# Worked example with crystals that contain hydrogen: minimum direct gap and volume per atom

Here we look at 6 crystals that contain hydrogen. For each one, the table gives the minimum direct gap and volume per atom as calculated with PBE+SOC using SIESTA.

```
crystal	structure	minimum direct gap (eV)	volume per atom (Å³)
NaH	rock salt	4.64	14.17
RbKH2	P4/mmm	2.82	25.70
CsRbH2	P4/mmm	2.20	30.87
RbNaH2	P4/mmm	2.06	22.03
RbLiH2	P4/mmm	2.00	20.27
Ba2NaLiPd2H6	P-3m1	1.73	15.60
```

Within this table, knowing the volume per atom of a crystal does not help to predict its minimum direct gap in any clear way. Looking down the column, CsRbH2 has the largest volume per atom in the table (30.87 Å³), while NaH has the smallest (14.17 Å³). Splitting the table into two groups helps. Those that contain sodium, 3 crystals in all, average 17.27 Å³ in volume per atom, compared with 25.61 Å³ for the rest.